## Overview of band gaps in crystals of space group R-3

This table collects 18 crystals of space group R-3. Their band gaps were calculated with FLEUR MaX-R8.1 at the LDA (VWN) level. Structure relaxation was done in an earlier step, using PBEsol. Unlike the other columns, the mean atomic mass is worked out from the formula alone.

\begin{tabular}{lrr}
\hline
crystal & mean atomic mass (u) & band gap (eV) \\
\hline
Sn & 118.7 & 0.0 \\
ZnSnBr6 & 82.9 & 0.8 \\
Ba2BiSbO6 & 70.1 & 1.8 \\
In6WO12 & 56.0 & 2.0 \\
La2GaInO6 & 55.8 & 3.3 \\
CdSnO3 & 55.8 & 1.0 \\
In6TeO12 & 53.1 & 1.1 \\
In6MoO12 & 51.4 & 2.0 \\
Ru3WO8 & 51.3 & 0.0 \\
La2AlRuO6 & 50.2 & 0.0 \\
LiTaO3 & 47.2 & 4.4 \\
Ga2O3 & 37.5 & 2.6 \\
ScGaO3 & 32.5 & 4.1 \\
MgHfB2O6 & 32.0 & 4.9 \\
LiNbO3 & 29.6 & 3.9 \\
Sc2O3 & 27.6 & 4.1 \\
Li8HfO6 & 22.0 & 5.3 \\
Al2O3 & 20.4 & 5.8 \\
\hline
\end{tabular}

Crystals with a larger band gap tend to have a lower mean atomic mass, though not in every case. The trend does not hold for In6WO12 and La2AlRuO6. In6WO12 has a larger band gap than La2AlRuO6 (2.0 eV and 0.0 eV). Its mean atomic mass of 56.0 u is still higher than the 50.2 u of La2AlRuO6. Grouping the rows helps here: the crystals that contain tin, 3 in all, have a mean band gap of 0.6 eV, and the others have a mean of 3.0 eV.